We calculated the maximum atomic spin moment and maximum gap near the Fermi level of 10 point defects in crystals that contain lithium with LDA in SIESTA and give the results in the table. These values rest on structures relaxed earlier with PBE.

```
crystal     crystal structure                                                             defect  max. spin moment of an atom (μB)  max. gap near the Fermi level (eV)
CsLiSO4                  P6_3                                        S vacancy, cell of 27 atoms                             1.450                               2.291
Li3PO4                 Pmn2_1                                        P vacancy, cell of 31 atoms                             1.281                               3.493
LiNbO3                    R3c                                       Nb vacancy, cell of 39 atoms                             0.999                               2.189
LiC                      Immm                                 Li-on-C antisite, cell of 32 atoms                             0.759                               1.421
LiInSnO4               Pmc2_1                                       In vacancy, cell of 27 atoms                             0.634                               1.218
Li3N                   P6/mmm  C-doped, +1% biaxial strain in the (0001) plane, cell of 32 atoms                             0.572                               0.594
KLiHfN2                 P-4m2                                       Hf vacancy, cell of 29 atoms                             0.517                               1.734
Li2HgI4                 P-42m                                       Hg vacancy, cell of 27 atoms                             0.461                               2.073
Li6ZnO4              P4_2/nmc                                   H interstitial, cell of 45 atoms                             0.221                               2.945
Li16Nb2N8O                R-3                                   F interstitial, cell of 28 atoms                             0.128                               3.309
```

The maximum atomic spin moment is largest for the S vacancy in CsLiSO4 (1.450 μB) and smallest for the F interstitial in Li16Nb2N8O (0.128 μB). The maximum gaps near the Fermi level do not follow the maximum atomic spin moments in any clear way in these data. The 3 crystals that contain nitrogen have a mean maximum atomic spin moment of 0.406 μB, the others one of 0.829 μB.